# Crystals that contain tellurium: calculated formation energy, Young's modulus and bulk modulus

Below are 8 crystals that contain tellurium with their formation energy, Young's modulus and bulk modulus, as calculated using SevenNet 0.13.0 with SevenNet-l3i5.

| crystal | formation energy (eV/atom) | Young's modulus (GPa) | bulk modulus (GPa) |
|---|---|---|---|
| Na2ZnTe2 (P2_1/c) | −0.756 | 20 | 19.6 |
| MnCdTeSe (Cm) | −0.400 | 32 | 42.2 |
| Cd3HgTeS3 (Cm) | −0.454 | 37 | 47.1 |
| Pb4TeSe3 (Cmmm) | −0.524 | 54 | 43.1 |
| Sn4TeSe3 (Cmmm) | −0.390 | 57 | 45.1 |
| Y4PTe3 (Pm-3m) | −1.360 | 63 | 65.2 |
| FeTeS (Pmn2_1) | −0.289 | 134 | 137.1 |
| TiTeO4 (Cmmm) | −1.880 | 199 | 158.7 |

By and large, bulk modulus increases along with Young's modulus across these crystals. Against the tendency, Pb4TeSe3 shows a higher Young's modulus than Cd3HgTeS3 (54 GPa vs. 37 GPa), while its bulk modulus is lower (43.1 GPa vs. 47.1 GPa). The highest bulk modulus in the table belongs to TiTeO4 (158.7 GPa), the lowest to Na2ZnTe2 (19.6 GPa).